We calculated the density and mean nearest-neighbour distance of 15 crystals that contain osmium with SevenNet-0, using SevenNet. The results are listed below. The column for mean atomic mass comes from the formula, not from the calculations.

| crystal | structure | mean atomic mass (u) | density (g/cm³) | mean nearest-neighbour distance (Å) |
|---|---|---|---|---|
| CoOs | P-3m1 | 124.6 | 16.124 | 2.5343 |
| YOs2 | P6_3/mmc | 156.5 | 14.269 | 2.7882 |
| OsSi | P2_13 | 109.2 | 13.162 | 2.3860 |
| OsB2 | Pmmn | 70.6 | 12.515 | 1.9425 |
| La3Fe4Os4B6 | Fmm2 | 86.2 | 10.746 | 2.2653 |
| Os2Bi2O7 | Fd-3m | 82.8 | 10.584 | 2.0838 |
| Os2P2NCl | Pc | 82.0 | 9.790 | 2.0619 |
| CuOsO3 | R-3c | 60.4 | 9.406 | 1.9365 |
| TaOsBi2O8 | I-4 | 76.4 | 9.163 | 1.9735 |
| LiOsO3 | R3c | 49.0 | 8.105 | 1.9641 |
| Li2IrOsO6 | R-3 | 49.2 | 8.073 | 1.9465 |
| TaOsSb2O8 | I-4 | 61.9 | 7.761 | 1.9640 |
| CsOs2O6 | Fd-3m | 67.7 | 7.450 | 2.0730 |
| CaOsTeO2 | P4/mmm | 78.0 | 7.141 | 2.3393 |
| Ba2NaOsO6 | Fm-3m | 58.4 | 6.534 | 2.1587 |

The density ranges from 6.534 g/cm³ for Ba2NaOsO6 to 16.124 g/cm³ for CoOs. There is a tendency for the mean atomic mass to be higher when the density is higher.

CuOsO3 and CaOsTeO2 go against this tendency. CuOsO3 has the higher density (9.406 g/cm³ against 7.141 g/cm³), yet its mean atomic mass is lower: 60.4 u against 78.0 u. Although its atoms are heavier, CaOsTeO2 is the less dense of the two. Its atoms take up more room, 18.134 Å³ per atom against 10.655 Å³ for CuOsO3. The mean density is 8.246 g/cm³ among the 9 crystals that contain oxygen and 12.768 g/cm³ among the rest.